Crystals of four elements compared by minimum optical phonon frequency, maximum zone-centre phonon frequency without LO shift and volume per atom

We calculate the minimum optical phonon frequency, maximum zone-centre phonon frequency without LO shift and volume per atom of 9 crystals of four elements. We use PBE and run the calculations in VASP. The table below shows the results.

```
crystal     structure  min. optical phonon at Γ (cm⁻¹)  max. phonon at Γ, no LO shift (cm⁻¹)  volume per atom (Å³)
HfSiGe2O8          P2                              115                                 801.3                  9.76
LuScAl2O6       P-3m1                              103                                 782.8                 11.02
MnAlInCu         P4mm                               99                                 285.0                 15.27
SrTi2PbO6        Pmm2                               75                                 741.9                 13.85
AlGa2In3P6       P31m                               65                                 397.8                 23.57
NaLiTa2S6          R3                               63                                 454.2                 20.63
CaMgHN         I4_1md                               46                                1050.3                 13.60
GaInTeSe           C2                              -36                                 223.0                 30.33
Mg2ZrTiO6        Amm2                             -103                                 865.4                 13.90
```

The volume per atom ranges from 9.76 Å³ for HfSiGe2O8 to 30.33 Å³ for GaInTeSe. The table shows a trend. The volume per atom is usually smaller in crystals whose maximum zone-centre phonon frequency without LO shift is higher. HfSiGe2O8 has a maximum zone-centre phonon frequency without LO shift of 801.3 cm⁻¹ and a volume per atom of 9.76 Å³. CaMgHN has a higher maximum zone-centre phonon frequency without LO shift, 1050.3 cm⁻¹. Its volume per atom, 13.60 Å³, is nonetheless larger. This pair goes against the trend. Negative phonon frequencies in the table signal imaginary modes. An imaginary mode shows that this form of the structure is not stable.